In the table below are the maximum gap near the Fermi level and substitution energy of 11 point defects in crystals that contain selenium. These values were not taken from elsewhere but calculated by us with PBE+D3(BJ) in VASP 6.6.1.

```
crystal    crystal structure                      defect  max. gap near the Fermi level (eV)  substitution energy (eV)
GaInSe2                   Pm  Cd-doped, cell of 32 atoms                                 0.2                       0.8
Bi2TeSe2                R-3m   I-doped, cell of 35 atoms                                 0.5                      -0.2
GaSe                     R3m   S-doped, cell of 28 atoms                                 0.8                      -0.3
WMoSe4                 P-6m2  Al-doped, cell of 24 atoms                                 0.6                       2.9
Ga2SeS                 P-6m2  Hg-doped, cell of 32 atoms                                 0.7                       1.8
ZrSnSe3S                  Cm  Ta-doped, cell of 36 atoms                                 0.2                       1.8
WSeS                   P-6m2   P-doped, cell of 24 atoms                                 0.6                       1.6
ScSbTeSe2                R3m   I-doped, cell of 35 atoms                                 0.5                       1.0
MoTeSe                 P-6m2  As-doped, cell of 24 atoms                                 0.2                       1.1
W2Mo2Se7S                 Cm   P-doped, cell of 24 atoms                                 0.5                       1.2
WMoTe2Se2               P3m1  Br-doped, cell of 24 atoms                                 0.5                       1.1
```

The substitution energy ranges from -0.3 eV for S-doped GaSe up to 2.9 eV for Al-doped WMoSe4. We see no clear relation between the substitution energy and the maximum gap near the Fermi level in this table. Taking the mean substitution energy separately, we obtain 1.7 eV for the 4 crystals that contain tungsten and 0.9 eV for all others.